# Calculated density, formation energy and mean nearest-neighbour distance for a set of crystals that contain scandium

This screening covered 7 crystals that contain scandium. Their density, formation energy and mean nearest-neighbour distance were computed with optB86b-vdW in VASP and are collected in the table.

```json
[
  {"crystal": "YScIn2N4 (Pmm2)", "density (g/cm³)": 6.762, "formation energy (eV/atom)": -0.9395, "mean nearest-neighbour distance (Å)": 2.307},
  {"crystal": "ScInN2 (R-3m)", "density (g/cm³)": 6.463, "formation energy (eV/atom)": -0.9815, "mean nearest-neighbour distance (Å)": 2.274},
  {"crystal": "Sc3In2N5 (I4/mmm)", "density (g/cm³)": 6.042, "formation energy (eV/atom)": -1.2213, "mean nearest-neighbour distance (Å)": 2.242},
  {"crystal": "Sc3Ga2N5 (I4/mmm)", "density (g/cm³)": 5.337, "formation energy (eV/atom)": -1.3595, "mean nearest-neighbour distance (Å)": 2.102},
  {"crystal": "Y2Sc3N5 (I4/mmm)", "density (g/cm³)": 5.001, "formation energy (eV/atom)": -2.0269, "mean nearest-neighbour distance (Å)": 2.248},
  {"crystal": "Sc3Al2N5 (I4/mmm)", "density (g/cm³)": 4.175, "formation energy (eV/atom)": -1.7986, "mean nearest-neighbour distance (Å)": 2.048},
  {"crystal": "Sc4Al3Ru (Im-3m)", "density (g/cm³)": 4.116, "formation energy (eV/atom)": -0.5133, "mean nearest-neighbour distance (Å)": 2.873}
]
```

Of all the crystals in the table, Sc4Al3Ru has the largest mean nearest-neighbour distance (2.873 Å) and Sc3Al2N5 has the smallest mean nearest-neighbour distance (2.048 Å). Where the mean nearest-neighbour distance is larger, the formation energy is usually higher too.

The trend has exceptions. Y2Sc3N5 has a larger mean nearest-neighbour distance than Sc3Ga2N5 (2.248 Å against 2.102 Å), yet its formation energy, -2.0269 eV/atom, is lower than that of Sc3Ga2N5, -1.3595 eV/atom. The mean nearest-neighbour distance climbs without a break along Sc3Al2N5 2.048 Å, Sc3Ga2N5 2.102 Å, Sc3In2N5 2.242 Å, where one element is replaced by the one below it in the periodic table.